# Computed density of states near the Fermi level, density and mean nearest-neighbour distance of crystals of three elements

Using r2SCAN within GPAW, we calculated the density of states near the Fermi level, density and mean nearest-neighbour distance of 14 crystals of three elements. The results are collected in the table. The mean atomic mass requires no calculation and is obtained from the chemical formula.

```json
[
  {"crystal": "TlCu2Te2", "structure": "I4/mmm", "DOS within 0.2 eV of the Fermi level (states/eV per atom)": 0.3, "mean atomic mass (u)": 117.33, "density (g/cm³)": 7.81, "mean nearest-neighbour distance (Å)": 2.8093},
  {"crystal": "TiAlNi2", "structure": "Heusler", "DOS within 0.2 eV of the Fermi level (states/eV per atom)": 0.8, "mean atomic mass (u)": 48.06, "density (g/cm³)": 6.38, "mean nearest-neighbour distance (Å)": 2.5331},
  {"crystal": "LiMgAl", "structure": "half-Heusler", "DOS within 0.2 eV of the Fermi level (states/eV per atom)": 0.5, "mean atomic mass (u)": 19.41, "density (g/cm³)": 1.55, "mean nearest-neighbour distance (Å)": 2.7242},
  {"crystal": "Cu3Sb2P4", "structure": "P-43m", "DOS within 0.2 eV of the Fermi level (states/eV per atom)": 0.5, "mean atomic mass (u)": 62.01, "density (g/cm³)": 4.87, "mean nearest-neighbour distance (Å)": 2.4895},
  {"crystal": "TiAlMo", "structure": "half-Heusler", "DOS within 0.2 eV of the Fermi level (states/eV per atom)": 1.4, "mean atomic mass (u)": 56.93, "density (g/cm³)": 5.02, "mean nearest-neighbour distance (Å)": 2.6376},
  {"crystal": "Cu2AgSn", "structure": "F-43m", "DOS within 0.2 eV of the Fermi level (states/eV per atom)": 0.2, "mean atomic mass (u)": 88.42, "density (g/cm³)": 9.24, "mean nearest-neighbour distance (Å)": 2.7436},
  {"crystal": "WSiGe", "structure": "I4mm", "DOS within 0.2 eV of the Fermi level (states/eV per atom)": 0.1, "mean atomic mass (u)": 94.85, "density (g/cm³)": 11.04, "mean nearest-neighbour distance (Å)": 2.6225},
  {"crystal": "LuSc3N", "structure": "Pm-3m", "DOS within 0.2 eV of the Fermi level (states/eV per atom)": 1.6, "mean atomic mass (u)": 64.77, "density (g/cm³)": 5.45, "mean nearest-neighbour distance (Å)": 2.5012},
  {"crystal": "LiIn2Pd", "structure": "Heusler", "DOS within 0.2 eV of the Fermi level (states/eV per atom)": 0.2, "mean atomic mass (u)": 85.75, "density (g/cm³)": 8.09, "mean nearest-neighbour distance (Å)": 2.8384},
  {"crystal": "Hf4CdPt", "structure": "C2/m", "DOS within 0.2 eV of the Fermi level (states/eV per atom)": 0.6, "mean atomic mass (u)": 170.24, "density (g/cm³)": 13.86, "mean nearest-neighbour distance (Å)": 2.9294},
  {"crystal": "HfTiIr6", "structure": "Fm-3m", "DOS within 0.2 eV of the Fermi level (states/eV per atom)": 0.7, "mean atomic mass (u)": 172.46, "density (g/cm³)": 19.29, "mean nearest-neighbour distance (Å)": 2.7588},
  {"crystal": "Pt2SiGe", "structure": "Pmc2_1", "DOS within 0.2 eV of the Fermi level (states/eV per atom)": 0.2, "mean atomic mass (u)": 122.72, "density (g/cm³)": 12.87, "mean nearest-neighbour distance (Å)": 2.4333},
  {"crystal": "SrCu2Sb2", "structure": "P4/nmm", "DOS within 0.2 eV of the Fermi level (states/eV per atom)": 0.3, "mean atomic mass (u)": 91.65, "density (g/cm³)": 6.77, "mean nearest-neighbour distance (Å)": 2.7866},
  {"crystal": "OsRe2B2", "structure": "P4/mbm", "DOS within 0.2 eV of the Fermi level (states/eV per atom)": 0.5, "mean atomic mass (u)": 116.85, "density (g/cm³)": 17.82, "mean nearest-neighbour distance (Å)": 2.1356}
]
```

The present results reveal no clear association between mean atomic mass and mean nearest-neighbour distance. The comparison of TlCu2Te2 with OsRe2B2 is instructive: the mean atomic mass is practically equal (117.33 u versus 116.85 u), while the mean nearest-neighbour distance differs clearly (2.8093 Å versus 2.1356 Å). Of all entries, Hf4CdPt shows the largest mean nearest-neighbour distance, 2.9294 Å, whereas the mean nearest-neighbour distance of OsRe2B2, 2.1356 Å, is the smallest.